### Data set on crystals that contain calcium, with static permittivity and formation energy

The values below were calculated, not measured. They cover static permittivity and formation energy for 9 crystals that contain calcium and were obtained with PBEsol in VASP.

```
crystal,structure,static relative permittivity,formation energy (eV/atom)
CaTi2PbO6,Pmm2,28,-2.826
Ca2AlSbO6,Fm-3m,162,-2.601
Ca2ZnO3,P-3m1,22,-2.473
Ca3SeS2,P-3m1,12,-2.147
Ca5Se4S,Immm,12,-2.071
Ca2SiGeN4,I-4,15,-1.087
CaZn2SeS2,Imm2,9,-1.068
CaCu2SiSeS3,Cm,12,-0.842
CaC2,I4/mmm,10,0.067
```

In static permittivity, the table spanned 9 (CaZn2SeS2) to 162 (Ca2AlSbO6). A tendency showed between static permittivity and formation energy: as one rose, the other mostly fell. Against this tendency, Ca2SiGeN4 had a higher static permittivity than Ca3SeS2 (15 and 12) but a higher formation energy (-1.087 eV/atom and -2.147 eV/atom). Crystals that contain oxygen, 3 in all, averaged 71 in static permittivity, against 12 for the remaining ones.